### Debye temperature, Young's modulus, longitudinal speed of sound and minimum optical phonon frequency of crystals that contain tin

Listed below are 10 crystals that contain tin. Their Debye temperature, Young's modulus, longitudinal speed of sound and minimum optical phonon frequency were calculated in UPET with PET-OMat-S.

```json
[
  {"crystal": "PtSn2 (fluorite)", "elastic Debye temperature (K)": 81, "Young's modulus (GPa)": 14, "longitudinal speed of sound (km/s)": 3.105, "min. optical phonon at Γ (cm⁻¹)": 113.9},
  {"crystal": "PdSnSb2 (R3m)", "elastic Debye temperature (K)": 116, "Young's modulus (GPa)": 21, "longitudinal speed of sound (km/s)": 3.109, "min. optical phonon at Γ (cm⁻¹)": 26.4},
  {"crystal": "Ni3Sn2Bi2 (Cm)", "elastic Debye temperature (K)": 223, "Young's modulus (GPa)": 87, "longitudinal speed of sound (km/s)": 3.586, "min. optical phonon at Γ (cm⁻¹)": 69.7},
  {"crystal": "CdSnS2 (Pmmm)", "elastic Debye temperature (K)": 248, "Young's modulus (GPa)": 63, "longitudinal speed of sound (km/s)": 4.165, "min. optical phonon at Γ (cm⁻¹)": -51.8},
  {"crystal": "Ge7Sn3 (R3m)", "elastic Debye temperature (K)": 249, "Young's modulus (GPa)": 68, "longitudinal speed of sound (km/s)": 3.995, "min. optical phonon at Γ (cm⁻¹)": 29.3},
  {"crystal": "VCoSn (half-Heusler)", "elastic Debye temperature (K)": 320, "Young's modulus (GPa)": 123, "longitudinal speed of sound (km/s)": 5.060, "min. optical phonon at Γ (cm⁻¹)": 212.0},
  {"crystal": "V2GeSn (Pmmm)", "elastic Debye temperature (K)": 341, "Young's modulus (GPa)": 133, "longitudinal speed of sound (km/s)": 5.055, "min. optical phonon at Γ (cm⁻¹)": -107.1},
  {"crystal": "Si5Sn3 (P-43m)", "elastic Debye temperature (K)": 344, "Young's modulus (GPa)": 94, "longitudinal speed of sound (km/s)": 5.275, "min. optical phonon at Γ (cm⁻¹)": 67.4},
  {"crystal": "Si7Sn3 (R3m)", "elastic Debye temperature (K)": 375, "Young's modulus (GPa)": 101, "longitudinal speed of sound (km/s)": 5.626, "min. optical phonon at Γ (cm⁻¹)": 45.3},
  {"crystal": "Si11Sn (Cm)", "elastic Debye temperature (K)": 528, "Young's modulus (GPa)": 134, "longitudinal speed of sound (km/s)": 7.450, "min. optical phonon at Γ (cm⁻¹)": 68.9}
]
```

VCoSn tops the table in minimum optical phonon frequency with 212.0 cm⁻¹, and V2GeSn comes last with −107.1 cm⁻¹. Between minimum optical phonon frequency and Debye temperature there is no clear trend in these data. Similar minimum optical phonon frequency, different Debye temperature: Ni3Sn2Bi2 has 69.7 cm⁻¹ and 223 K, Si11Sn has 68.9 cm⁻¹ and 528 K. The phonon frequencies include negative values. These mark imaginary modes, so the structure is not stable in this form.